Table of elastic constant C11 and Poisson's ratio for crystals of space group Fm-3m

The table holds 10 crystals of space group Fm-3m with their elastic constant C11 and Poisson's ratio, all calculated with PET-MAD-S 1.6 using UPET 0.3.1.

```
crystal,C11 (GPa),Poisson's ratio
Nb3Al,152,0.4221
InW3,252,0.4027
AlRe3,316,0.4011
InAg7,95,0.3531
K2SnI6,15,0.3204
Cs2CdPbCl6,55,0.3199
Cs2CdPbF6,103,0.3157
Cs2CdPbI6,33,0.3156
Cs2CdPbBr6,46,0.3105
Ca3Al,37,0.2875
```

Where the elastic constant C11 is higher, the Poisson's ratio is usually higher too. The rule is not strict. I note Cs2CdPbBr6 as an exception. Against K2SnI6, it has the higher elastic constant C11 (46 GPa against 15 GPa), while its Poisson's ratio is lower (0.3105 against 0.3204). Of all rows, AlRe3 shows the highest elastic constant C11, at 316 GPa. The lowest elastic constant C11 belongs to K2SnI6, at 15 GPa.